This entry covers 11 crystals that contain fluorine. Their density of states near the Fermi level, band gap and volume per atom were calculated with PBEsol, using VASP. The column of mean atomic mass comes from the formula, not from the calculations. As a rule, PBEsol underestimates band gaps compared with measurement.

| crystal | structure | DOS within 0.2 eV of the Fermi level (states/eV per atom) | band gap (eV) | volume per atom (Å³) | mean atomic mass (u) |
|---|---|---|---|---|---|
| WF3 | R-3c | 1.0 | 0.000 | 15.75 | 60.2 |
| KCuF3 | cubic perovskite | 0.3 | 0.000 | 12.80 | 31.9 |
| Lu3Si2F | P-4m2 | 0.8 | 0.000 | 20.95 | 100.0 |
| Cu2NF | P-4m2 | 0.3 | 0.000 | 11.46 | 40.0 |
| Na2F3 | R-3c | 1.8 | 0.000 | 14.01 | 20.6 |
| K2AgRuF6 | Fm-3m | 0.8 | 0.000 | 16.00 | 40.1 |
| BaAgF6 | R-3m | 0.6 | 0.000 | 14.49 | 44.9 |
| Fe2NF | R-3m | 0.6 | 0.000 | 10.27 | 36.2 |
| TaPF | Cmmm | 0.4 | 0.000 | 15.95 | 77.0 |
| In2SbF | P4/nmm | 0.4 | 0.000 | 23.93 | 92.6 |
| Dy2CF2 | P-3m1 | 2.4 | 0.000 | 14.55 | 75.0 |

A larger volume per atom usually goes with a higher mean atomic mass here. This is a tendency, not a strict rule. K2AgRuF6 has a larger volume per atom than Dy2CF2, at 16.00 Å³ against 14.55 Å³. Yet its mean atomic mass is lower, at 40.1 u against 75.0 u. K2AgRuF6 and TaPF are close in volume per atom: 16.00 Å³ and 15.95 Å³. In mean atomic mass they are far apart: 40.1 u and 77.0 u. The largest volume per atom here is 23.93 Å³, for In2SbF. The smallest is 10.27 Å³, for Fe2NF.